### Crystals of space group R-3m and their maximum zone-centre phonon frequency without LO shift, elastic constant C13, formation energy and elastic constant C33

Calculations with SevenNet-0 in SevenNet 0.13.0 provide the maximum zone-centre phonon frequency without LO shift, elastic constant C13, formation energy and elastic constant C33 of 9 crystals of space group R-3m, which are given in the table below.

| crystal | max. phonon at Γ, no LO shift (cm⁻¹) | C13 (GPa) | formation energy (eV/atom) | C33 (GPa) |
|---|---|---|---|---|
| Hg2SeS | 160 | 40.96 | 0.0051 | 79 |
| CuSbSe2 | 154 | 54.77 | −0.1257 | 90 |
| V3Mo2 | 201 | 204.03 | −0.1269 | 279 |
| Ta3Mo2 | 161 | 207.26 | −0.2391 | 294 |
| LiSbSe2 | 217 | 25.87 | −0.6424 | 49 |
| Ta8C5 | 672 | 223.88 | −0.6443 | 402 |
| Hf4WC5 | 648 | 203.44 | −0.8097 | 389 |
| CdPtF6 | 579 | 22.34 | −1.5571 | 131 |
| KYF4 | 427 | 26.68 | −3.6803 | 77 |

Of the crystals listed, Ta8C5 has the highest elastic constant C13, 223.88 GPa, and CdPtF6 the lowest, 22.34 GPa. A tendency can be seen in the table: a higher elastic constant C33 mostly comes with a higher elastic constant C13. An exception is CdPtF6. Its elastic constant C33 of 131 GPa exceeds the 79 GPa of Hg2SeS, but its elastic constant C13, 22.34 GPa, is lower than that of Hg2SeS, 40.96 GPa. Of the crystals in the table, 3 contain selenium. Their mean elastic constant C13 is 40.53 GPa, and that of the others 147.94 GPa.